For 12 point defects in crystals that contain magnesium, change in volume per atom and maximum gap near the Fermi level were computed with r2SCAN, using VASP, and are collected below.

```
crystal    crystal structure                      defect  change in volume (%)  max. gap near the Fermi level (eV)
KMgF3       cubic perovskite                      25% Bi                  15.0                                 3.9
Mg7ZnO8                 Cmmm                    14.3% Au                   6.7                                 0.6
Mg2C3                   Pnnm  Sn-doped, cell of 30 atoms                   4.7                                 1.8
MgZnSe2                 R-3m  In-doped, cell of 28 atoms                   2.3                                 0.7
MgTiO3                   R3c  Sb-doped, cell of 40 atoms                   1.5                                 3.3
MgZn3O4                 P3m1                    5.56% Ag                   1.2                                 1.4
MgCd3O4                 Amm2  Ag-doped, cell of 32 atoms                   0.8                                 0.4
Mg3Zn5Te8               Pmm2  Ag-doped, cell of 32 atoms                   0.5                                 1.5
MgTe                wurtzite  Hg-doped, cell of 36 atoms                   0.3                                 2.3
Mg2Sn3O8              P6_3mc  Zn-doped, cell of 26 atoms                   0.0                                 2.7
MgGeP2                 I-42d                      25% Ag                  -1.1                                 1.3
MgCdTe2                 P3m1   S-doped, cell of 36 atoms                  -1.9                                 1.5
```

For this set, maximum gap near the Fermi level shows no obvious dependence on change in volume per atom. At the top of the range sits KMgF3 with 25% Bi, with a maximum gap near the Fermi level of 3.9 eV. Ag-doped MgCd3O4 is at the bottom with 0.4 eV.